Computed values for crystals of space group R3m that contain sulfur: Debye temperature, elastic constant C11 and mean nearest-neighbour distance

I calculated the Debye temperature, elastic constant C11 and mean nearest-neighbour distance of 11 crystals of space group R3m that contain sulfur with PET-OMAD-S, using UPET, and put the results in the table below. The mean atomic mass in the table is taken from the formula and is not a calculation result.

```
crystal      elastic Debye temperature (K)  C11 (GPa)  mean nearest-neighbour distance (Å)  mean atomic mass (u)
NaScTeS                                296       89.5                               2.7472                    57
Ge4SnTe2S3                             213       90.9                               2.7162                    76
Hg2TeS                                 134       65.9                               2.6098                   140
Cd2TeS                                 170       70.9                               2.5957                    96
Hg2SeS                                 149       77.6                               2.5685                   128
Mg3Cd2Se2S3                            232       75.6                               2.4818                    55
Mg2SeS                                 268       73.5                               2.4779                    40
MgHgS2                                 203       83.8                               2.4709                    72
Zn2TeS                                 258      100.1                               2.3990                    73
AlCdPS                                 332      113.1                               2.3643                    51
MgZn2CdS4                              296       96.8                               2.3629                    49
```

The elastic constant C11 and the Debye temperature follow each other fairly well: a higher elastic constant C11 mostly means a higher Debye temperature, with some exceptions. It doesn't hold for every pair. For Ge4SnTe2S3 I get an elastic constant C11 of 90.9 GPa and a Debye temperature of 213 K, for Mg2SeS an elastic constant C11 of 73.5 GPa and a Debye temperature of 268 K, so Ge4SnTe2S3 has the higher elastic constant C11 but its Debye temperature is lower. The elastic constant C11 of NaScTeS (89.5 GPa) is very close to that of Ge4SnTe2S3 (90.9 GPa). Their Debye temperature is not: I get 296 K and 213 K.